Here 6 crystals that contain aluminium are set out with their minimum optical phonon frequency, formation energy, maximum zone-centre phonon frequency without LO shift and mean nearest-neighbour distance. None of these figures is measured: each was computed with r2SCAN in VASP.

| crystal | structure | min. optical phonon at Γ (cm⁻¹) | formation energy (eV/atom) | max. phonon at Γ, no LO shift (cm⁻¹) | mean nearest-neighbour distance (Å) |
|---|---|---|---|---|---|
| NbAlO4 | I-4m2 | 178 | -3.065 | 711 | 1.9242 |
| AlInSbN | P3m1 | 66 | -0.105 | 679 | 2.1581 |
| Al4Sb3N | P-43m | 79 | -0.234 | 475 | 2.2506 |
| Al2PtRh | P4/mmm | 106 | -1.077 | 392 | 2.6107 |
| AlW | Cmmm | 63 | -0.018 | 365 | 2.6868 |
| Al3SbAs2 | Imm2 | 82 | -0.483 | 355 | 2.4920 |

- At one end of the range of formation energies stands AlW, with -0.018 eV/atom. At the other end is NbAlO4, with -3.065 eV/atom.
- Without a single exception, the crystal that comes first by formation energy comes last by minimum optical phonon frequency, and so on down the table.
- The 3 crystals that contain antimony have a mean formation energy of -0.274 eV/atom, while the others average -1.387 eV/atom.